A table of change in volume per atom, distance to the site's neighbours and maximum gap near the Fermi level for point defects in crystals that contain indium

Using LAK in VASP, we calculated the change in volume per atom, distance to the site's neighbours and maximum gap near the Fermi level of 8 point defects in crystals that contain indium, and the results are listed below.

| crystal | crystal structure | defect | change in volume (%) | mean distance to neighbours (Å) | max. gap near the Fermi level (eV) |
|---|---|---|---|---|---|
| ScAl2InN4 | R-3m | 12.5% Si | −0.801 | 2.0141 | 1.96 |
| In2CdO4 | spinel | 25% Mg | −3.779 | 2.1314 | 1.89 |
| Al3In2N5 | R-3m | Ti-doped, cell of 40 atoms | −1.177 | 2.2267 | 1.99 |
| Ga2InN3 | R3 | Cd-doped, cell of 24 atoms | 0.352 | 2.2279 | 1.28 |
| In5As2P3 | I-4m2 | 10% Si | −2.279 | 2.3705 | 0.77 |
| In5AsP4 | R3m | 25% S | 3.483 | 2.6689 | 0.33 |
| AlIn4As5 | R3m | 25% Cd | −0.091 | 2.6972 | 0.25 |
| Al5InSb6 | Pm | Zn-doped, cell of 24 atoms | −0.311 | 2.7018 | 1.22 |

At the top end of the maximum gap near the Fermi level range sits Ti-doped Al3In2N5 with 1.99 eV, and at the bottom end sits AlIn4As5 with 25% Cd with 0.25 eV. There is a general tendency for the maximum gap near the Fermi level to be smaller in crystals whose distance to the site's neighbours is larger. Exceptions exist. For Zn-doped Al5InSb6, the distance to the site's neighbours is 2.7018 Å and the maximum gap near the Fermi level 1.22 eV, for In5AsP4 with 25% S they are 2.6689 Å and 0.33 eV, so the distance to the site's neighbours of Zn-doped Al5InSb6 is larger while its maximum gap near the Fermi level is larger. On average, the maximum gap near the Fermi level is 0.45 eV for the 3 crystals that contain arsenic, and 1.67 eV for the others. The distance to the site's neighbours of Ti-doped Al3In2N5 is 2.2267 Å, almost the same as the 2.2279 Å of Cd-doped Ga2InN3. Their maximum gap near the Fermi level values are clearly apart, though, at 1.99 eV and 1.28 eV.